The following table covers 11 gallium-doped crystals. It shows their calculated change in volume per atom, distance to the site's neighbours and substitution energy, obtained with PET-OMAD-S+D3(BJ) in UPET.

```
crystal,crystal structure,defect,change in volume (%),mean distance to neighbours (Å),substitution energy (eV)
ZnCu2GeS4,I-42m,"Ga-doped, cell of 40 atoms",-0.06,2.26,-0.785
Hg2TeSe,R3m,"Ga-doped, cell of 28 atoms",-1.35,2.50,-0.560
InAs,zinc blende,"Ga-doped, cell of 32 atoms",-1.36,2.46,-0.200
Ru4Si3Ge,R3,"Ga-doped, cell of 32 atoms",-0.10,2.69,0.083
Si7Ge6C,R3,"Ga-doped, cell of 28 atoms",0.32,2.38,0.240
AlInAsP,P3m1,"Ga-doped, cell of 36 atoms",-0.03,2.43,0.242
ZnCd3Se4,P-43m,"Ga-doped, cell of 32 atoms",0.74,2.42,0.408
SiGe3O8,Pmmm,"Ga-doped, cell of 48 atoms",0.55,1.91,0.655
GeC,P3m1,"Ga-doped, cell of 30 atoms",0.45,2.01,0.852
SiC,P6_3mc,"Ga-doped, cell of 48 atoms",0.77,1.97,2.349
TiO2,P4_2/mnm,"Ga-doped, +1.2% biaxial strain in the (001) plane, cell of 24 atoms",0.12,1.99,5.306
```

For most crystals here, the distance to the site's neighbours and the change in volume per atom change in opposite directions. A larger distance to the site's neighbours usually comes with a smaller change in volume per atom. The tendency does not hold everywhere. Take Ga-doped ZnCd3Se4 and Ga-doped TiO2. The distance to the site's neighbours of Ga-doped ZnCd3Se4 is 2.42 Å and that of Ga-doped TiO2 is 1.99 Å, so Ga-doped ZnCd3Se4 has the larger distance to the site's neighbours. Even so, the change in volume per atom of Ga-doped ZnCd3Se4 is larger than that of Ga-doped TiO2, 0.74 % compared with 0.12 %. A further exception comes from Ga-doped Ru4Si3Ge and Ga-doped InAs. Here Ga-doped Ru4Si3Ge has a larger distance to the site's neighbours of 2.69 Å, while Ga-doped InAs has 2.46 Å. Even so, the change in volume per atom of Ga-doped Ru4Si3Ge is larger: -0.10 % against -1.36 %. Of all the crystals here, Ga-doped Ru4Si3Ge has the largest distance to the site's neighbours, with 2.69 Å. The smallest distance to the site's neighbours is found for Ga-doped SiGe3O8, with 1.91 Å. Although Ga-doped InAs and Ga-doped AlInAsP agree closely in distance to the site's neighbours (2.46 Å against 2.43 Å), they differ clearly in change in volume per atom. The values are -1.36 % and -0.03 %. Two points apply to the defects. They are neutral, and their energies are for exchange of atoms with the pure elements.